On the density of states near the Fermi level and volume per atom of crystals of space group P-6m2 that contain phosphorus

The following table lists 12 crystals of space group P-6m2 that contain phosphorus together with their density of states near the Fermi level and volume per atom, values that were obtained from PBEsol calculations carried out in Quantum ESPRESSO 7.5.

| crystal | DOS within 0.2 eV of the Fermi level (states/eV per atom) | volume per atom (Å³) |
|---|---|---|
| Zn2PH | 0.08 | 15.71 |
| Zn2PCl | 0.15 | 19.75 |
| TaNbP2 | 0.18 | 15.51 |
| TaNb2P3 | 0.20 | 15.53 |
| Sc2GaAs2P | 0.33 | 24.57 |
| Zn3TlAs2P | 0.44 | 21.08 |
| VCo2MoP4 | 0.44 | 12.53 |
| Nb4P2O | 0.47 | 15.37 |
| V2PSe | 0.65 | 13.88 |
| TiWPS | 0.73 | 15.26 |
| Ni2PBr | 0.89 | 14.73 |
| V4P2O | 1.16 | 12.65 |

Of all the crystals listed, Sc2GaAs2P shows the largest volume per atom (24.57 Å³), while the smallest volume per atom belongs to VCo2MoP4 (12.53 Å³). As a rough tendency, rather than a strict rule, the volume per atom is smaller for those crystals whose density of states near the Fermi level is higher. An exception can be seen in Zn3TlAs2P compared with TaNbP2, since Zn3TlAs2P has a higher density of states near the Fermi level (0.44 states/eV per atom as opposed to 0.18 states/eV per atom) but a larger volume per atom (21.08 Å³ as opposed to 15.51 Å³). Taken as a group, the 3 crystals that contain vanadium show a mean volume per atom of 13.02 Å³, compared with 17.50 Å³ for the others.